The table below lists density of states near the Fermi level and surface energy for 9 films with (110) faces. All values were calculated at the r2SCAN level with the unnamed plane-wave code.

```
crystal	crystal structure	film	DOS within 0.2 eV of the Fermi level (states/eV per atom)	surface energy (J/m²)
PbBi(110)	P4/mmm	5.0 Å	0.44	0.23
PaSO(110)	half-Heusler	6.3 Å	2.06	0.35
InAu3Sb2(110)	I4/mmm	5.6 Å	0.55	0.50
LiAg(110)	CsCl type	11.1 Å	0.29	0.68
Li2GaAu(110)	F-43m	4.4 Å	0.21	0.75
NbN(110)	zinc blende	10.1 Å	0.54	0.99
YBi(110)	rock salt	13.2 Å	0.19	1.02
BeNi(110)	CsCl type	9.1 Å	0.40	2.54
Mo(110)	bcc	4.5 Å	0.96	2.93
```

At the upper end of the surface energy range is Mo(110) with 2.93 J/m². At the lower end is PbBi(110) with 0.23 J/m². The density of states near the Fermi level and the surface energy show no consistent trend with respect to each other here.